For 9 crystals that contain gallium, we worked out the densities of states near the Fermi level. The method was PBEsol, and the program was GPAW. The table shows the values. Unlike the other columns, the mean atomic mass is not calculated. It is taken from the formula.

```
crystal       structure  mean atomic mass (u)  DOS within 0.2 eV of the Fermi level (states/eV per atom)
GaSi        zinc blende                  48.9                                                       0.59
Ti6GaAs           P-6m2                  54.0                                                       0.90
GaCo3          P6_3/mmc                  61.6                                                       1.28
ZrGaCo2         Heusler                  69.7                                                       0.46
Ga2SbP             P3m1                  73.0                                                       0.05
BaZn3Ga            I4mm                  80.6                                                       0.60
LuMgGa3In3        P-4m2                  94.1                                                       0.44
Ga2InAu2       P6_3/mmc                 129.6                                                       0.33
GaIn3Bi4           Pmm2                 156.3                                                       0.28
```

There is a trend in the table. Crystals with a higher density of states near the Fermi level tend to have a lower mean atomic mass. An exception is GaCo3. Its density of states near the Fermi level is higher than that of GaSi, at 1.28 states/eV per atom against 0.59 states/eV per atom. Its mean atomic mass is higher, though, at 61.6 u against 48.9 u. In the table, the density of states near the Fermi level ranges from 0.05 states/eV per atom for Ga2SbP to 1.28 states/eV per atom for GaCo3. So GaCo3 has the highest density of states near the Fermi level and Ga2SbP the lowest density of states near the Fermi level.